# Calculated values of maximum atomic spin moment and maximum gap near the Fermi level for point defects in crystals that contain selenium

For 10 point defects in crystals that contain selenium, the following table gives the maximum atomic spin moment and maximum gap near the Fermi level. These values come from calculations with r2SCAN, carried out in the unnamed plane-wave code. Before these calculations, the crystal structures had been relaxed with a different method, namely PBE.

| crystal | crystal structure | defect | max. spin moment of an atom (μB) | max. gap near the Fermi level (eV) |
|---|---|---|---|---|
| Ga4In2SeS5 | – | Cd-doped, sheet, cell of 36 atoms | 0.084 | 1.41 |
| Mg2Zn3SnSe3S3 | P31m | As-doped, cell of 36 atoms | 0.150 | 0.46 |
| MgSeO4 | Cmcm | V-doped, cell of 36 atoms | 0.217 | 3.62 |
| InBiSe3 | – | Ca-doped, sheet, cell of 35 atoms | 0.057 | 1.51 |
| TiSe2O6 | P2_1/c | Ta-doped, cell of 36 atoms | 0.295 | 2.76 |
| SnSe2 | I-42d | As-doped, cell of 30 atoms | 0.437 | 0.96 |
| NaLaSeO | R3m | As-doped, cell of 52 atoms | 0.396 | 1.82 |
| NbAu3Se3S | R3m | W-doped, cell of 32 atoms | 0.459 | 0.60 |
| GaInCdSe4 | I-4 | Pb-doped, cell of 35 atoms | 0.137 | 0.56 |
| MgZnSe2 | P3m1 | Zn vacancy, cell of 35 atoms | 0.232 | 1.98 |

The maximum gap near the Fermi level ranges from 0.46 eV for As-doped Mg2Zn3SnSe3S3 up to 3.62 eV for V-doped MgSeO4, so these two crystals mark the smallest and the largest maximum gap near the Fermi level in the table. For this set of crystals, the maximum gap near the Fermi level and the maximum atomic spin moment vary largely independently of one another. Averaged over the 3 crystals that contain oxygen, the maximum gap near the Fermi level comes to 2.73 eV. The remaining crystals give a mean of 1.07 eV.